For 9 chlorine-doped crystals that contain sulfur, the following table gives the maximum gap near the Fermi level and distance to the site's neighbours. These values come from calculations with PBEsol, carried out in GPAW.

| crystal | crystal structure | defect | max. gap near the Fermi level (eV) | mean distance to neighbours (Å) |
|---|---|---|---|---|
| Sn2SeS3 | Imm2 | Cl-doped, cell of 24 atoms | 0.5 | 2.77 |
| Bi2Sb2Te3S3 | – | Cl-doped, sheet, cell of 20 atoms | 0.6 | 2.89 |
| Al2CS | R3m | Cl-doped, cell of 28 atoms | 0.7 | 2.52 |
| ZnCdSeS | Pmm2 | Cl-doped, cell of 32 atoms | 0.9 | 2.68 |
| As2S3 | – | Cl-doped, sheet, cell of 20 atoms | 1.0 | 2.76 |
| HfS2 | – | Cl-doped, sheet, cell of 36 atoms | 1.1 | 2.67 |
| Zn6SeS5 | P3m1 | Cl-doped, cell of 48 atoms | 1.5 | 2.51 |
| Sr4Se3S | R-3m | Cl-doped, cell of 32 atoms | 2.1 | 3.11 |
| SrCa4S5 | R-3m | Cl-doped, cell of 30 atoms | 2.2 | 2.94 |

The maximum gap near the Fermi level does not appear to follow the distance to the site's neighbours in any clear way for these crystals. The maximum gap near the Fermi level ranges from 0.5 eV for Cl-doped Sn2SeS3 up to 2.2 eV for Cl-doped SrCa4S5, so these two crystals mark the smallest and the largest maximum gap near the Fermi level in the table. Although Cl-doped Al2CS and Cl-doped Zn6SeS5 hardly differ in distance to the site's neighbours (2.52 Å and 2.51 Å), they are clearly apart in maximum gap near the Fermi level, the values being 0.7 eV for Cl-doped Al2CS and 1.5 eV for Cl-doped Zn6SeS5.